# Band gap, density and effective electron mass of crystals that contain oxygen

We calculated the band gap, density and effective electron mass of 10 crystals that contain oxygen with PBEsol, using VASP 6.6.1. The results are listed below. No calculation is needed for the mean atomic mass, since the formula determines it.

```
crystal             band gap (eV)  density (g/cm³)  mean atomic mass (u)  electron mass (mₑ)
LiP2HO6 (R32)               3.259              4.1                  16.6               0.395
Mg3BeO4 (P3m1)              3.910              2.8                  18.2               0.378
Sc2Zn2AlGaO8 (Pm)           2.736              4.8                  31.8               0.365
Sc3InO6 (R3)                3.963              4.8                  34.6               0.575
SrSc2ZrO6 (P4/mmm)          1.380              4.9                  36.5               0.770
Be3PbO4 (P-62c)             3.305              6.0                  37.3               1.624
Y4Ti3SnO14 (R-3m)           3.017              5.4                  38.3               1.524
Mg5Hg2O7 (R-3m)             0.979              7.0                  45.3               0.248
La2TiZnO6 (Fm-3m)           2.319              6.8                  48.7               0.592
KScAg4O4 (I-4m2)            1.084              6.3                  58.0               0.294
```

Crystals with a higher density mostly have a smaller band gap. Be3PbO4 and Sc2Zn2AlGaO8 go against this tendency. Be3PbO4 has the higher density (6.0 g/cm³ against 4.8 g/cm³), yet its band gap is larger: 3.305 eV against 2.736 eV. Sc3InO6 has the largest band gap in the table, 3.963 eV, and Mg5Hg2O7 has the smallest band gap, 0.979 eV.